Crystals of space group P4/mmm and their computed mean nearest-neighbour distance and density

For 10 crystals of space group P4/mmm, we calculated mean nearest-neighbour distance and density with PBE as implemented in VASP, and the results are collected below. The mean atomic mass column is not a result of the calculations but follows from the formula.

| crystal | mean atomic mass (u) | mean nearest-neighbour distance (Å) | density (g/cm³) |
|---|---|---|---|
| GaPt | 132.40 | 2.729 | 14.26 |
| NbMoN2 | 54.22 | 2.197 | 8.48 |
| Al4Co3Pt | 59.98 | 2.503 | 8.04 |
| La2AlCoO6 | 45.97 | 2.058 | 6.90 |
| Zn3SnTe4 | 103.16 | 2.862 | 6.51 |
| PrMnSO2 | 51.98 | 2.213 | 5.97 |
| BaCrO2 | 55.33 | 2.200 | 5.84 |
| MnAl2Co | 41.96 | 2.509 | 5.73 |
| Zn3BN3 | 35.57 | 1.761 | 5.50 |
| CsRbSn2Br6 | 93.52 | 3.184 | 3.79 |

The mean atomic mass and the mean nearest-neighbour distance move in the same direction for most of these crystals, with a higher mean atomic mass generally meaning a larger mean nearest-neighbour distance. The tendency does not hold for NbMoN2 compared with MnAl2Co. Although the mean atomic mass of NbMoN2 is higher, at 54.22 u against 41.96 u, its mean nearest-neighbour distance of 2.197 Å is smaller than the 2.509 Å of MnAl2Co.

Likewise, when we compare GaPt with CsRbSn2Br6, we see a higher mean atomic mass for GaPt (132.40 u vs. 93.52 u) together with a smaller mean nearest-neighbour distance (2.729 Å vs. 3.184 Å). At one end of the mean nearest-neighbour distance range we find CsRbSn2Br6 with 3.184 Å, and at the other end Zn3BN3 with 1.761 Å.